Lattice parameter a and Fermi velocity of crystals of the CsCl type

Here we consider 12 crystals of the CsCl type and report their lattice parameter a and Fermi velocity, which were calculated at the rev-vdW-DF2 level with VASP.

| crystal | a (Å) | mean Fermi velocity (×10⁵ m/s) |
|---|---|---|
| InCd | 3.6902 | 13.57 |
| MgAg | 3.2996 | 13.25 |
| BiI | 4.0145 | 7.46 |
| LaAl | 3.7852 | 4.35 |
| YIn | 3.7325 | 4.17 |
| LaZn | 3.7302 | 4.16 |
| RhW | 3.1167 | 4.00 |
| LuMg | 3.6905 | 3.74 |
| ThLa | 4.0453 | 3.43 |
| NbRu | 3.1555 | 3.34 |
| LaCd | 3.8994 | 3.15 |
| FeNi | 2.8252 | 2.38 |

At one end of the range stands InCd, with a Fermi velocity of 13.57 ×10⁵ m/s, and at the other FeNi, with 2.38 ×10⁵ m/s. Within this table, the lattice parameter a and the Fermi velocity show no clear relation to each other.